### Computed volume per atom and density for crystals of space group P-6m2

We report the calculated volume per atom and density of 9 crystals of space group P-6m2. All values come from PET-MAD-S 1.6 runs in UPET 0.3.1.

```
crystal    volume per atom (Å³)  density (g/cm³)
SrAlGa                   26.308             3.88
Ba6GeTeN2                32.476             5.38
TiNbCN                   12.287             5.64
ScCu2IN2                 14.418             6.28
ZrTiN2                   10.788             6.43
TaPbSe2                  24.805             9.14
TaMo2N3                  10.266            11.18
TaNbRuC                  13.825            11.62
W3Mo5N8                  10.043            11.81
```

Crystals with a larger volume per atom tend to have a lower density. The trend does not hold for TaPbSe2 and TiNbCN. Although the volume per atom of TaPbSe2 is larger (24.805 Å³ versus 12.287 Å³), its density, 9.14 g/cm³, is higher than that of TiNbCN, 5.64 g/cm³. The higher density of TaPbSe2 relative to TiNbCN arises from its heavier atoms, with a mean atomic mass of 137 u compared with 42 u. This outweighs its larger volume per atom. Ba6GeTeN2 has the largest volume per atom in the table at 32.476 Å³, while W3Mo5N8 has the smallest at 10.043 Å³.